Computed density and volume per atom, crystals with the rock-salt structure

Calculated density and volume per atom for 9 crystals with the rock-salt structure are tabulated here. Method: MACE-MPA-0+D3(BJ), program: MACE. The mean atomic mass follows directly from the formula and is not a calculated value.

```
crystal,density (g/cm³),volume per atom (Å³),mean atomic mass (u)
AgBr,6.571,23.7,93.9
YN,5.888,14.5,51.5
BaSe,4.996,35.9,108.2
SrTe,4.924,36.3,107.6
SrSe,4.599,30.1,83.3
MgSe,4.312,19.9,51.6
CaSe,3.867,25.6,59.5
MgO,3.587,9.3,20.2
RbH,2.775,25.9,43.2
```

Crystals with a larger volume per atom mostly have a higher mean atomic mass. The comparison between RbH and AgBr breaks the pattern. The volume per atom is 25.9 Å³ for RbH and 23.7 Å³ for AgBr, but the mean atomic mass of RbH, 43.2 u, is lower than the 93.9 u found for AgBr. Going down the group in MgSe 19.9 Å³, CaSe 25.6 Å³, SrSe 30.1 Å³, BaSe 35.9 Å³, the volume per atom goes up at each step.